## A table of band gap, electron affinity and ionisation energy for films that contain lithium

What this table holds is the band gap, electron affinity and ionisation energy of 9 films that contain lithium. None of it is measured: every value comes from LDA calculations run in VASP 6.6.1. Before any of this, the structures had been relaxed with a different method, PBEsol.

```
crystal        crystal structure    film  band gap (eV)  electron affinity (eV)  ionisation energy (eV)
LiBiO3(11-20)               R-3c   8.1 Å            0.2                     7.2                   7.480
LiTaO3(11-20)                R3c  10.3 Å            3.4                     3.6                   7.083
LiNbO3(0001)                 R-3   4.7 Å            4.0                     2.9                   6.960
Li2SnO3(100)              Cmc2_1  15.1 Å            2.2                     4.3                   6.509
Li3ICl2(110)              I4/mmm  13.7 Å            4.5                     1.8                   6.346
LiGaO2(001)             I4_1/amd   4.3 Å            0.8                     5.2                   6.082
LiAsSe2(110)                C2/m   5.4 Å            0.4                     5.0                   5.363
RbLiSe(100)               P4/nmm   6.8 Å            1.7                     2.5                   4.236
Li4NCl(11-20)               R-3m   5.4 Å            1.4                     1.9                   3.235
```

LiBiO3(11-20) comes out with the largest electron affinity in the table, 7.2 eV, while Li3ICl2(110) has the smallest, 1.8 eV. Looking across the table, a larger band gap tends to come with a smaller electron affinity.

The tendency does not hold for every pair. LiTaO3(11-20) has the larger band gap (3.4 eV against 1.4 eV for Li4NCl(11-20)), yet its electron affinity of 3.6 eV is larger than that of Li4NCl(11-20), at 1.9 eV. The mean electron affinity is 4.6 eV for the 5 crystals that contain oxygen and 2.8 eV for all the rest.